Crystals of space group P4/nbm, volume per atom and density

For 8 crystals of space group P4/nbm I ran PBE calculations in VASP to get the volume per atom and density. The values are in the table. Mean atomic masses follow from the formulas alone.

```
crystal  volume per atom (Å³)  mean atomic mass (u)  density (g/cm³)
In4Ru                    25.2                   112             7.38
Cd4Se                    24.6                   106             7.13
Zr4Sb                    24.4                    97             6.61
Hf4Si                    21.6                   148            11.42
TaAl4                    18.5                    58             5.19
GeP4                     18.0                    39             3.62
Al4Co                    16.1                    33             3.44
CaGeH4                   11.6                    19             2.79
```

The density of Hf4Si, 11.42 g/cm³, is the highest density here, while that of CaGeH4, 2.79 g/cm³, is the lowest density. Every crystal takes the same place in the ranking by mean atomic mass as in the ranking by density. With PBE, volumes tend to come out a little above measured values, which pushes densities a little down.